This table gathers calculated values of the reflectance at 589 nm and mean nearest-neighbour distance for 8 crystals of two elements. All of them come from r2SCAN+rVV10 calculations run in VASP.

```
crystal  structure  reflectance at 589 nm (%)  mean nearest-neighbour distance (Å)
PbS           Cmcm                      41.99                               2.6846
HfS2      P6_3/mmc                      31.95                               2.5568
TiSe5         Cmcm                      47.80                               2.4955
AuCl3       P2_1/c                      29.19                               2.2852
PbO2        rutile                      19.01                               2.1684
Sn2O3          R-3                      15.31                               2.0839
MoO3        P2_1/m                      20.49                               1.7596
Mg2C3         Pnnm                      20.74                               1.6688
```

Of the crystals in the table, TiSe5 has the highest reflectance at 589 nm, at 47.80 %, and Sn2O3 the lowest reflectance at 589 nm, at 15.31 %. As a broad tendency, the crystals with a larger mean nearest-neighbour distance are also the ones with a higher reflectance at 589 nm, though not in every case. Not every pair fits the tendency. The mean nearest-neighbour distance of PbO2 (2.1684 Å) is larger than that of Mg2C3 (1.6688 Å), but the reflectance at 589 nm of PbO2, 19.01 %, is lower than the 20.74 % found for Mg2C3. Averaged over the 3 crystals that contain oxygen, the reflectance at 589 nm is 18.27 %. For the rest of the table the mean is 34.33 %.